Table contents: minimum direct gap, mean nearest-neighbour distance and lattice parameter c of 9 crystals of space group I-42d, from LDA calculations performed with the unnamed code.

| crystal | minimum direct gap (eV) | mean nearest-neighbour distance (Å) | c (Å) |
|---|---|---|---|
| MgCdO2 | 1.2 | 2.00 | 9.334 |
| SiS2 | 2.7 | 2.13 | 8.618 |
| GeS2 | 2.5 | 2.22 | 9.166 |
| SiSe2 | 2.1 | 2.28 | 9.086 |
| SnS2 | 1.4 | 2.40 | 10.442 |
| MgCdS2 | 2.1 | 2.44 | 11.384 |
| MgCdSe2 | 1.5 | 2.56 | 11.915 |
| AlAgTe2 | 1.1 | 2.64 | 12.033 |
| MgCdTe2 | 1.5 | 2.76 | 12.800 |

The largest mean nearest-neighbour distance is found for MgCdTe2, the smallest mean nearest-neighbour distance for MgCdO2. The data show a general trend of lattice parameter c rising with mean nearest-neighbour distance. Compared with MgCdO2, SiSe2 has a larger mean nearest-neighbour distance (2.28 Å against 2.00 Å), while its lattice parameter c is smaller (9.086 Å against 9.334 Å).